Maximum gap near the Fermi level and maximum atomic spin moment of selenium-doped crystals

Below are 6 selenium-doped crystals with their maximum gap near the Fermi level and maximum atomic spin moment, calculated with LDA using CP2K. The structures come from an earlier relaxation with PBEsol.

| crystal | crystal structure | defect | max. gap near the Fermi level (eV) | max. spin moment of an atom (μB) |
|---|---|---|---|---|
| CsHClF | Ima2 | Se-doped, cell of 32 atoms | 2.78 | 0.861 |
| MnS | R-3m | Se-doped, cell of 28 atoms | 0.52 | 4.372 |
| YClO | P4/nmm | Se-doped, −1.5% biaxial strain in the (001) plane, cell of 24 atoms | 3.88 | 0.688 |
| GaN | wurtzite | Se-doped, cell of 36 atoms | 1.50 | 0.457 |
| K2NaCl3 | P-3m1 | Se-doped, cell of 24 atoms | 3.25 | 0.903 |
| PH4F | P6_3mc | Se-doped, cell of 36 atoms | 5.62 | 0.902 |

Of all entries, Se-doped PH4F has the largest maximum gap near the Fermi level (5.62 eV) and Se-doped MnS the smallest maximum gap near the Fermi level (0.52 eV). There is no obvious link between the maximum gap near the Fermi level and the maximum atomic spin moment here.